Calculations with PBEsol in VASP 6.6.1 gave elastic constant C44, net spin moment per atom and shear modulus for 7 crystals of space group Fm-3m, as tabulated below. Unlike the other columns, mean atomic mass follows from the formula alone.

```
crystal    mean atomic mass (u)  C44 (GPa)  net moment per atom (μB)  shear modulus (GPa)
GaFe3                     59.31     150.74                      1.47                70.86
SrCaMn2O6                 33.36     111.92                      0.60               110.32
Ba2CoWO6                  61.34      85.71                      0.30                63.36
Cd6Mo                    110.06      55.05                      0.02                40.10
Cs2MnCl6                  59.27       7.79                      0.33                 6.63
Cs2MnF6                   48.31       7.35                      0.33                 7.19
Cs2MoCl6                  63.83       7.33                      0.22                 5.62
```

The table shows a tendency for shear modulus to be higher where elastic constant C44 is higher. GaFe3 and SrCaMn2O6 do not fit this pattern. Elastic constant C44 is higher for GaFe3 (150.74 GPa against 111.92 GPa), while its shear modulus is lower (70.86 GPa against 110.32 GPa). Of the crystals, 3 contain caesium. Their shear modulus averages 6.48 GPa, against 71.16 GPa for the remainder. The highest shear modulus in the table belongs to SrCaMn2O6 at 110.32 GPa, the lowest to Cs2MoCl6 at 5.62 GPa.